**Results for crystals of space group I-4m2 that contain tin, density, volume per atom and density of states near the Fermi level**

For 10 crystals of space group I-4m2 that contain tin, density, volume per atom and density of states near the Fermi level were computed with PBEsol, using VASP 6.6.1, and are collected below. For reference, the mean atomic mass is read off the formula rather than calculated.

```
crystal,mean atomic mass (u),density (g/cm³),volume per atom (Å³),DOS within 0.2 eV of the Fermi level (states/eV per atom)
SmFeNiSn2,100.46,8.2,20.3,2.59
SnSb,120.23,7.2,27.7,0.52
SnBiO4,65.28,7.0,15.5,0.28
In2SnTe4,122.68,6.5,31.2,0.44
In2SnSe4,94.89,6.2,25.6,0.26
Sn5TeSe4,103.70,6.1,28.2,0.37
Ge3Sn5C2,83.55,6.1,22.8,0.12
SnSbO4,50.74,5.8,14.5,0.20
SnAsO4,42.94,5.5,13.0,0.15
Ge4Sn,81.85,5.4,25.1,0.06
```

As a rule, though with exceptions, the mean atomic mass is higher in crystals whose volume per atom is larger. Not every pair follows the tendency. The volume per atom of Ge4Sn is larger than that of SmFeNiSn2 (25.1 Å³ versus 20.3 Å³), while its mean atomic mass of 81.85 u is lower than the 100.46 u of SmFeNiSn2. Averaged over the 3 crystals that contain oxygen, the volume per atom is 14.3 Å³. The remaining crystals average 25.8 Å³.